**Elastic constant C11 and elastic constant C13 for crystals of three elements**

I calculated the elastic constant C11 and elastic constant C13 of 17 crystals of three elements with PET-MAD-S 1.6, using UPET, and put the results in the table below.

```
crystal    structure  C11 (GPa)  C13 (GPa)
Zr3Mo3Bi2        R32     244.00        104
HfSi5N8          I-4     310.52        190
V2SiC           R-3m     289.93        122
Cu3AsS4        I-42m     105.22         67
Y3Si2F         P-4m2      88.54         62
YZrHf2         P-6m2     135.56         31
Mg3Te2Se        P3m1      62.34         25
Pb2IN           R-3m      72.22         35
ZnPbSe2         R-3m      86.29         44
ScHfN2          R-3m     434.43        122
Zr3CN2         P-3m1     407.53        131
Ag4AsCl         R-3m      88.80         31
Zr4WSi5         R-3m     190.96        114
HfTaV4          R-3m     196.40        108
Zn3CdSe4        P3m1      88.97         35
LiSbTe2         R-3m      61.69         17
LiPbAs      P4_2/mmc      66.47         25
```

- As a rough trend, the entries with a higher elastic constant C11 also have a higher elastic constant C13.
- I'd point to YZrHf2 and Y3Si2F as one exception. The elastic constant C11 is 135.56 GPa for YZrHf2 and 88.54 GPa for Y3Si2F, while the elastic constant C13 is 31 GPa for YZrHf2 and 62 GPa for Y3Si2F, so the elastic constant C13 of YZrHf2 is lower despite its higher elastic constant C11.
- Zr3Mo3Bi2 and Zr4WSi5 break the trend as well. Zr3Mo3Bi2 has the higher elastic constant C11 of the two (244.00 GPa vs. 190.96 GPa), but its elastic constant C13 of 104 GPa is lower than the 114 GPa I get for Zr4WSi5.
- I get the highest elastic constant C11 for ScHfN2, 434.43 GPa, and the lowest elastic constant C11 for LiSbTe2, 61.69 GPa.